Calculations with SevenNet-0 in SevenNet supply the volume per atom and shear modulus of 13 crystals that contain copper, which the following table sets side by side. Do not count the mean atomic mass among the results. You can work it out from the formula.

| crystal | structure | volume per atom (Å³) | shear modulus (GPa) | mean atomic mass (u) |
|---|---|---|---|---|
| LaCuO3 | cubic perovskite | 11.61 | 74.05 | 50.09 |
| ScAlCu2O4 | P2/m | 11.63 | 52.58 | 32.88 |
| CoCu | P2/m | 11.38 | 47.22 | 61.24 |
| NiCu7Ag2Pt2 | Pmmm | 13.33 | 41.27 | 92.45 |
| ScGaCuC2 | P-4m2 | 13.37 | 38.90 | 40.45 |
| AlGaCu2O4 | Pc | 11.90 | 29.24 | 35.97 |
| Al3CuAs2Se2 | P-4m2 | 22.85 | 27.34 | 56.53 |
| MgZnCu2O4 | P3m1 | 11.97 | 23.90 | 35.10 |
| GaCu6Sn | P-3m1 | 13.55 | 23.54 | 71.21 |
| LaCeCu2Sn2 | P-3m1 | 24.04 | 20.95 | 107.26 |
| LiCuAgSe2 | C2/m | 22.21 | 14.64 | 67.26 |
| Rb2CuAuO4 | Amm2 | 21.44 | 12.15 | 61.93 |
| CuAgSi4Sb6 | Cm | 27.97 | 9.93 | 84.53 |

A rough rule holds in this set. A higher shear modulus tends to come with a smaller volume per atom. Treat it as a tendency only. Here is a case that breaks the rule. NiCu7Ag2Pt2 has a shear modulus of 41.27 GPa, AlGaCu2O4 one of 29.24 GPa. So the shear modulus is higher for NiCu7Ag2Pt2. Its volume per atom is 13.33 Å³, though, and that is larger than 11.90 Å³ for AlGaCu2O4. Which crystal has the highest shear modulus? It is LaCuO3, at 74.05 GPa. The lowest belongs to CuAgSi4Sb6, at 9.93 GPa.